## Poisson's ratio and volume per atom of crystals of space group P4/nmm

The table lists Poisson's ratio and volume per atom for 11 crystals of space group P4/nmm. All values are calculated with PET-OMat-S in UPET.

```
crystal,Poisson's ratio,volume per atom (Å³)
NaMnAs,0.22,18.62
CaMnPb,0.25,26.23
HfWO4,0.28,10.81
YTiSn,0.29,24.23
YMnGa,0.29,19.77
NaAgSe,0.30,22.38
ThAs2,0.32,24.27
ThSb2,0.33,29.87
ThBi2,0.33,32.55
PtW,0.35,15.79
LaFeBiO,0.38,21.22
```

Volume per atom and Poisson's ratio show no clear relation in this table. 3 crystals contain manganese. Their mean Poisson's ratio is 0.25, that of the others 0.32.